Work function and density of states near the Fermi level for a set of films with (001) faces

Calculations with r2SCAN, carried out in VASP, yielded the work function and density of states near the Fermi level of the 7 films with (001) faces shown in the table. Prior to these calculations, the structures were relaxed with PBEsol.

```
crystal      crystal structure                     film  work function (eV)  DOS within 0.2 eV of the Fermi level (states/eV per atom)
Al5Co(001)                   –  13 Å, Al at the surface               4.129                                                      0.504
ScSe(001)            rock salt                   16.2 Å               3.151                                                      0.608
TiSi(001)                 Pnma                    5.0 Å               4.359                                                      1.108
Hf3C2N(001)             I4/mmm                    6.9 Å               3.220                                                      0.195
Ti2Pd3(001)               Cmcm                    9.1 Å               4.375                                                      0.793
Ti2Zn(001)              I4/mmm                    5.4 Å               4.032                                                      2.515
IrSi(001)                 Pnma                    9.4 Å               4.838                                                      0.490
```

The work function and the density of states near the Fermi level vary largely independently of each other in the table. The mean density of states near the Fermi level is 1.472 states/eV per atom among the 3 crystals that contain titanium and 0.449 states/eV per atom among the others.